The table below lists the minimum direct gap, Debye temperature and lattice parameter a of 6 crystals with the half-Heusler structure, calculated with AM05 in VASP 6.6.1.

```
crystal  minimum direct gap (eV)  elastic Debye temperature (K)   a (Å)
ThPtSn                      0.83                            224  6.7313
ThPdSn                      0.44                            241  6.7093
ThNiSn                      0.26                            270  6.4941
HfPdGe                      1.50                            301  6.0513
ZrPdGe                      1.24                            343  6.0864
TiPdGe                      1.52                            354  5.8788
```

There is a broad tendency for the lattice parameter a to move opposite to the Debye temperature, so that a higher Debye temperature mostly comes with a smaller lattice parameter a. Among the crystals that break the pattern are ZrPdGe and HfPdGe, where a higher Debye temperature for ZrPdGe (343 K against 301 K) goes with a larger lattice parameter a (6.0864 Å against 6.0513 Å). Of the crystals in the table, TiPdGe has the highest Debye temperature, at 354 K, and ThPtSn has the lowest, at 224 K. In the sequence ThNiSn 270 K, ThPdSn 241 K, ThPtSn 224 K, only one element changes, descending its group, and the Debye temperature goes down each time. Separating out the 3 crystals that contain germanium gives a mean Debye temperature of 333 K for that group and 245 K for the remainder.